Elastic constant C13, elastic constant C44 and volume per atom of crystals of space group I4/m

Below are calculated values of the elastic constant C13, elastic constant C44 and volume per atom for 7 crystals of space group I4/m, obtained with MACE-MPA-0 in MACE.

| crystal | C13 (GPa) | C44 (GPa) | volume per atom (Å³) |
|---|---|---|---|
| Sr2TiMoS6 | 57 | 21.83 | 21.6 |
| Ag4Mo | 87 | 53.92 | 17.5 |
| Al4Rh | 103 | 24.21 | 14.9 |
| Ca4ZnO5 | 63 | 69.18 | 13.3 |
| Na4PtO4 | 35 | 13.95 | 13.9 |
| Fe4Ni | 161 | 119.79 | 11.8 |
| NbNi4 | 172 | 117.72 | 12.2 |

At one end of the range sits Sr2TiMoS6, whose volume per atom is 21.6 Å³, and at the other end sits Fe4Ni, with 11.8 Å³. The elastic constant C44 and the volume per atom broadly move in opposite directions: a higher elastic constant C44 usually comes with a smaller volume per atom. Ag4Mo and Na4PtO4 go against this tendency: with an elastic constant C44 of 53.92 GPa, Ag4Mo exceeds Na4PtO4 (13.95 GPa) in this respect, yet its volume per atom, 17.5 Å³, is larger than that of Na4PtO4, 13.9 Å³.